# Maximum zone-centre phonon frequency without LO shift, mean nearest-neighbour distance and density across crystals of space group Imma

Take 10 crystals of space group Imma. Their maximum zone-centre phonon frequency without LO shift, mean nearest-neighbour distance and density, as listed below, were obtained from PBEsol calculations in VASP.

```
crystal   max. phonon at Γ, no LO shift (cm⁻¹)  mean nearest-neighbour distance (Å)  density (g/cm³)
ZrSnS4                                  327.13                               2.5495             4.05
TiSnS4                                  356.48                               2.4544             3.85
SrSnO3                                  728.72                               2.1469             6.35
TiMoN                                   638.51                               2.0239             7.41
MgScGaO4                                651.88                               2.0074             4.31
MgAlGaO4                                709.33                               1.9409             4.40
AlInO3                                  714.62                               1.9399             6.31
Si2PbN4                                 804.18                               1.8855             7.21
Si2GeN4                                 902.58                               1.8267             4.96
WMoO6                                  1035.02                               1.8171             5.59
```

In the table, WMoO6 has the highest maximum zone-centre phonon frequency without LO shift. That value is 1035.02 cm⁻¹. At the other end sits ZrSnS4, with 327.13 cm⁻¹. Put the maximum zone-centre phonon frequency without LO shift next to the mean nearest-neighbour distance. Where the maximum zone-centre phonon frequency without LO shift is higher, the mean nearest-neighbour distance is mostly smaller.

SrSnO3 and MgScGaO4 break the pattern. The maximum zone-centre phonon frequency without LO shift of SrSnO3 is higher: 728.72 cm⁻¹ against 651.88 cm⁻¹. But its mean nearest-neighbour distance is larger: 2.1469 Å against 2.0074 Å. Look at the 3 crystals that contain tin. On average their maximum zone-centre phonon frequency without LO shift is 470.78 cm⁻¹. For the rest it is 779.45 cm⁻¹.